The following table gives calculated formation energy and band gap for 10 crystals that contain oxygen. The calculations used PBEsol and were carried out in GPAW. Note for newcomers: the mean atomic mass column comes from the chemical formula, not from the calculations.

| crystal | structure | formation energy (eV/atom) | mean atomic mass (u) | band gap (eV) |
|---|---|---|---|---|
| LaNbPb2O6 | P4/mmm | −1.9032 | 74.2 | 0.00 |
| Ba2Ca2MgPd3O8 | P4/mmm | −1.7158 | 51.6 | 0.00 |
| TaPb2BiO6 | P4/mmm | −1.5152 | 90.0 | 0.00 |
| VSeO | Pmn2_1 | −1.3428 | 48.6 | 0.00 |
| LaAgTeO | P3m1 | −1.4963 | 97.6 | 0.00 |
| ZrTi2Ge3O9 | P4/mmm | −2.0495 | 36.6 | 0.92 |
| LaCuTeO | P4/nmm | −1.9146 | 86.5 | 1.09 |
| KScZr2O6 | P4/mmm | −2.9469 | 36.2 | 1.69 |
| TiGeO4 | R-3m | −2.2718 | 30.7 | 4.08 |
| Zr2HfSiO8 | I-4 | −3.3383 | 43.1 | 4.14 |

In most rows, a higher formation energy is paired with a smaller band gap. Treat this as a tendency, not a rule. LaCuTeO and ZrTi2Ge3O9 go against this tendency. The formation energy of LaCuTeO (−1.9146 eV/atom) is higher than that of ZrTi2Ge3O9 (−2.0495 eV/atom), yet its band gap (1.09 eV) is larger than the band gap of ZrTi2Ge3O9 (0.92 eV). Band gaps from PBEsol usually come out below the measured ones.